We calculated the defect formation energy and maximum shift of a host atom of 6 titanium interstitials in crystals that contain oxygen with SevenNet-0 in SevenNet 0.13.0. The table collects the results.

<table>
<tr><th>crystal</th><th>crystal structure</th><th>defect</th><th>defect formation energy (eV)</th><th>max. shift of a host atom (Å)</th></tr>
<tr><td>Cd2SnO4</td><td>Pbam</td><td>Ti interstitial, cell of 29 atoms</td><td>0.01</td><td>0.8</td></tr>
<tr><td>PbTiO3</td><td>P4mm</td><td>Ti interstitial, cell of 31 atoms</td><td>0.25</td><td>0.7</td></tr>
<tr><td>BaTi2As2O</td><td>P4/mmm</td><td>Ti interstitial, cell of 25 atoms</td><td>1.05</td><td>0.8</td></tr>
<tr><td>Zr3TiO8</td><td>I-42m</td><td>Ti interstitial, cell of 25 atoms</td><td>1.22</td><td>0.3</td></tr>
<tr><td>Zr2HfTiO8</td><td>P-42m</td><td>Ti interstitial, cell of 25 atoms</td><td>1.91</td><td>0.2</td></tr>
<tr><td>Ba2TiNbO6</td><td>P4/mmm</td><td>Ti interstitial, cell of 31 atoms</td><td>4.05</td><td>0.6</td></tr>
</table>

The Ti interstitial in Ba2TiNbO6 has the highest defect formation energy in the table (4.05 eV), and the Ti interstitial in Cd2SnO4 has the lowest defect formation energy (0.01 eV). A larger maximum shift of a host atom mostly goes with a lower defect formation energy. Compared with the Ti interstitial in PbTiO3, the Ti interstitial in BaTi2As2O has the larger maximum shift of a host atom (0.8 Å against 0.7 Å), yet its defect formation energy is higher, at 1.05 eV against 0.25 eV. The defects considered are neutral, and the pure elements serve as the reservoirs for exchanged atoms.